For 14 iron-doped crystals we give the density of states near the Fermi level and distance to the site's neighbours. All values were computed with r2SCAN+rVV10 using the unnamed plane-wave code.

```
crystal    crystal structure                      defect  DOS within 0.4 eV of the Fermi level (states/eV per atom)  mean distance to neighbours (Å)
Rh                       fcc  Fe-doped, cell of 27 atoms                                                       1.28                           2.6568
Cr23C6                 Fm-3m  Fe-doped, cell of 29 atoms                                                       0.75                           2.4683
MnNi               CsCl type  Fe-doped, cell of 32 atoms                                                       0.58                           2.4802
ThNi2B2C              I4/mmm  Fe-doped, cell of 30 atoms                                                       0.48                           2.0463
VO2                     Pnma  Fe-doped, cell of 24 atoms                                                       0.45                           1.9788
Al4CoNi3              P4/mmm  Fe-doped, cell of 64 atoms                                                       0.39                           2.4551
Co4RuSi10               Immm  Fe-doped, cell of 30 atoms                                                       0.37                           2.3249
Al3Ni2                 P-3m1  Fe-doped, cell of 45 atoms                                                       0.32                           2.5061
Sb                      R-3m  Fe-doped, cell of 32 atoms                                                       0.31                           2.6883
BaRuO3              P6_3/mmc  Fe-doped, cell of 30 atoms                                                       0.31                           2.0198
MnAl12                  Im-3  Fe-doped, cell of 52 atoms                                                       0.27                           2.6417
TiRu               CsCl type  Fe-doped, cell of 32 atoms                                                       0.25                           2.6188
Ru2B3               P6_3/mmc  Fe-doped, cell of 40 atoms                                                       0.21                           2.1136
SnO                   P4/nmm  Fe-doped, cell of 32 atoms                                                       0.03                           1.9886
```

The density of states near the Fermi level and the distance to the site's neighbours appear unrelated for these crystals. Of all the entries, Fe-doped Sb has the largest distance to the site's neighbours, at 2.6883 Å. The smallest is that of Fe-doped VO2, at 1.9788 Å.